This page collects calculated gap between filled and empty levels, maximum shift of a host atom and defect formation energy for 8 point defects in crystals that contain thorium. The calculations used r2SCAN as implemented in the unnamed code.

| crystal | crystal structure | defect | gap between filled and empty levels (eV) | max. shift of a host atom (Å) | defect formation energy (eV) |
|---|---|---|---|---|---|
| Th2SiGeO8 | I-4m2 | O interstitial, cell of 49 atoms | 4.97 | 1.0 | 1.5 |
| ThNa2F6 | P-62m | Th-on-Na antisite, cell of 27 atoms | 0.95 | 0.8 | 3.5 |
| ThCs2Cl6 | P-3m1 | Cl vacancy, cell of 26 atoms | 0.58 | 0.2 | 4.6 |
| ThHf2O6 | P-31m | Li interstitial, cell of 28 atoms | 0.00 | 0.2 | 0.9 |
| Th2SeN2 | I4/mmm | N vacancy, cell of 24 atoms | 0.00 | 0.1 | 4.5 |
| ThRbCuS3 | Cmcm | H interstitial, cell of 37 atoms | 0.91 | 0.1 | 1.9 |
| ThSeO | P4/nmm | Se vacancy, cell of 23 atoms | 0.00 | 0.1 | 4.3 |
| ThSO | P4/nmm | Cu interstitial, cell of 25 atoms | 0.00 | 0.1 | 2.2 |

The maximum shift of a host atom and the gap between filled and empty levels tend to rise together: where the maximum shift of a host atom is larger, the gap between filled and empty levels is usually larger. The Li interstitial in ThHf2O6 goes against this tendency. Its maximum shift of a host atom is larger than that of the H interstitial in ThRbCuS3 (0.2 Å against 0.1 Å), yet its gap between filled and empty levels is smaller (0.00 eV against 0.91 eV).

Energies of the neutral defects here are computed for atoms taken from or given to the pure elements.